For 12 films with (100) faces, the density of states near the Fermi level and work function were calculated with PBE using SIESTA 5.4.2. The results are given in the table below. All crystal structures had been relaxed with PBEsol before these calculations.

| crystal | crystal structure | film | DOS within 0.2 eV of the Fermi level (states/eV per atom) | work function (eV) |
|---|---|---|---|---|
| Hf3C2N(100) | C2/m | 13.7 Å | 0.225 | 2.8 |
| TaNb(100) | Cmmm | 6.5 Å | 1.433 | 3.0 |
| ScTaB2(100) | Pmn2_1 | 4.7 Å | 0.538 | 3.3 |
| WMo(100) | Cmmm | 6.3 Å | 1.215 | 3.4 |
| NbVN2(100) | Imm2 | 7.1 Å | 0.685 | 3.7 |
| LuNi2B2C(100) | I4/mmm | 5.1 Å | 0.520 | 4.0 |
| Ag3Sn(100) | Pmmn | 4.8 Å | 0.469 | 4.3 |
| ZrHfAu4(100) | C2/m | 4.4 Å | 0.991 | 4.5 |
| WAs2(100) | C2/m | 7.9 Å | 0.638 | 4.5 |
| MoP2(100) | C2/m | 11.1 Å | 0.378 | 4.6 |
| PdSe2(100) | Pa-3 | 12.4 Å | 0.458 | 4.9 |
| Li2AgF6(100) | P4_2/mnm | 4.7 Å | 0.625 | 8.4 |

The density of states near the Fermi level was highest for TaNb(100) (1.433 states/eV per atom) and lowest for Hf3C2N(100) (0.225 states/eV per atom). The data gave no indication that the density of states near the Fermi level and the work function were related.